# Crystals of space group I4/mcm compared by formation energy, mean nearest-neighbour distance and density

Below are formation energy, mean nearest-neighbour distance and density of 17 crystals of space group I4/mcm. None of the values is measured. They were computed in SevenNet with SevenNet-0.

```
crystal  formation energy (eV/atom)  mean nearest-neighbour distance (Å)  density (g/cm³)
SrHfO3                        -3.43                               2.1960              7.5
SrTaO3                        -2.89                               2.1886              7.8
YGaO3                         -2.63                               2.0370              6.1
SrSnO3                        -2.25                               2.1887              6.1
CaSnO3                        -2.22                               2.1479              5.3
SrRuO3                        -1.80                               2.1220              6.3
MgSnO3                        -1.78                               2.0947              5.2
KBa4P3O                       -1.29                               2.6957              4.2
RuPbO3                        -0.98                               2.1051              9.3
Hf2Si                         -0.74                               2.7336             11.4
Ta2Si                         -0.59                               2.6164             13.3
Zr2Ni                         -0.30                               2.7243              7.2
Ta2Ni                         -0.26                               2.5792             14.7
Th2Zn                         -0.16                               3.0578             10.9
In2Ni                         -0.16                               2.7120              8.2
Th2Cu                         -0.10                               3.0188             11.4
Tl2Au                         -0.04                               3.0722             12.5
```

The mean nearest-neighbour distance spans from 2.0370 Å for YGaO3 to 3.0722 Å for Tl2Au. The trend is positive. A larger mean nearest-neighbour distance usually comes with a higher formation energy. The trend fails for SrHfO3 and MgSnO3. By mean nearest-neighbour distance, SrHfO3 is ahead: 2.1960 Å against 2.0947 Å. By formation energy, the result is lower for SrHfO3: -3.43 eV/atom against -1.78 eV/atom. The series MgSnO3 2.0947 Å, CaSnO3 2.1479 Å, SrSnO3 2.1887 Å changes one element, moving down its group. The mean nearest-neighbour distance increases every time.